Crystals that contain copper: Fermi velocity and density of states near the Fermi level

I ran PW91 calculations in SIESTA 5.4.2 for 17 crystals that contain copper. The table gives their Fermi velocity and density of states near the Fermi level. The crystal structures had been relaxed beforehand with PBEsol, a different method from the one used here. Mean atomic mass needs no calculation here. The formula alone gives it.

```
crystal	mean Fermi velocity (×10⁵ m/s)	DOS within 0.2 eV of the Fermi level (states/eV per atom)	mean atomic mass (u)
CuIr (CsCl type)	3.12	1.751	127.9
CuMo (R-3m)	5.92	0.713	79.7
TiAlCoCu (P4mm)	2.96	0.680	49.3
YCu (CsCl type)	6.02	0.565	76.2
CoCuPt (P3m1)	3.74	0.910	105.9
ScCu2 (I4/mmm)	5.08	0.378	57.3
TaCo2Cu (P3m1)	2.88	0.951	90.6
CuIr (R-3m)	3.87	1.103	127.9
CaCu2 (I4/mmm)	5.67	0.435	55.7
Ta3Cu (Cu3Au type)	3.85	1.160	151.6
Co2CuW (P3m1)	2.72	1.085	91.3
NbAlCoCu (P4mm)	3.61	0.622	60.6
GaCuO2 (P3m1)	1.35	0.393	41.3
TiCo2Cu (P3m1)	2.58	0.887	57.3
NbCo2Cu (P3m1)	3.19	0.875	68.6
TaAlCoCu (P4mm)	3.63	0.608	82.6
InCuO2 (P3m1)	1.94	0.405	52.6
```

Crystals with a higher mean atomic mass mostly have a higher density of states near the Fermi level as well. It is a tendency, not a strict rule. TaAlCoCu and TiCo2Cu go against this. TaAlCoCu has the higher mean atomic mass, 82.6 u against 57.3 u. Yet its density of states near the Fermi level is lower, 0.608 states/eV per atom against 0.887 states/eV per atom. ScCu2 and TiAlCoCu form a further exception. ScCu2 has 57.3 u for its mean atomic mass and TiAlCoCu has 49.3 u, so the mean atomic mass of ScCu2 is higher. Even so, ScCu2 has a density of states near the Fermi level of 0.378 states/eV per atom, which is lower than the 0.680 states/eV per atom of TiAlCoCu.